## Crystals of space group I4/mmm that contain oxygen: maximum zone-centre phonon frequency without LO shift, density, minimum optical phonon frequency and formation energy

In this exercise we examine 8 crystals of space group I4/mmm that contain oxygen. The table reports their maximum zone-centre phonon frequency without LO shift, density, minimum optical phonon frequency and formation energy, each calculated with PBEsol as implemented in VASP 6.6.1.

| crystal | max. phonon at Γ, no LO shift (cm⁻¹) | density (g/cm³) | min. optical phonon at Γ (cm⁻¹) | formation energy (eV/atom) |
|---|---|---|---|---|
| Zr3Hf2O10 | 685.78 | 8.164 | 68.1 | -3.56 |
| Y2MgO4 | 861.54 | 5.357 | -109.1 | -3.22 |
| Ca2NbO4 | 686.97 | 4.226 | -56.9 | -2.88 |
| Mg6ZnO7 | 661.16 | 4.080 | 109.9 | -2.62 |
| Mg2ScPO2 | 568.43 | 3.229 | -27.0 | -2.22 |
| Ca4P2O | 462.56 | 2.669 | 102.0 | -1.73 |
| Pb3SeO2 | 265.15 | 9.387 | -181.0 | -0.63 |
| Pb4Bi2O | 146.02 | 10.508 | -104.5 | -0.24 |

Of the crystals in the table, Pb4Bi2O has the highest formation energy, at -0.24 eV/atom, and Zr3Hf2O10 the lowest, at -3.56 eV/atom. A general tendency may be observed here: the higher the formation energy, the lower, as a rule, the maximum zone-centre phonon frequency without LO shift. The tendency does not hold in every case. Compare Y2MgO4 and Zr3Hf2O10: the former has the higher formation energy (-3.22 eV/atom against -3.56 eV/atom), but its maximum zone-centre phonon frequency without LO shift is higher (861.54 cm⁻¹ against 685.78 cm⁻¹).

A negative value in the table of phonon frequencies stands for an imaginary frequency. Such a value tells us that the structure is unstable in this form.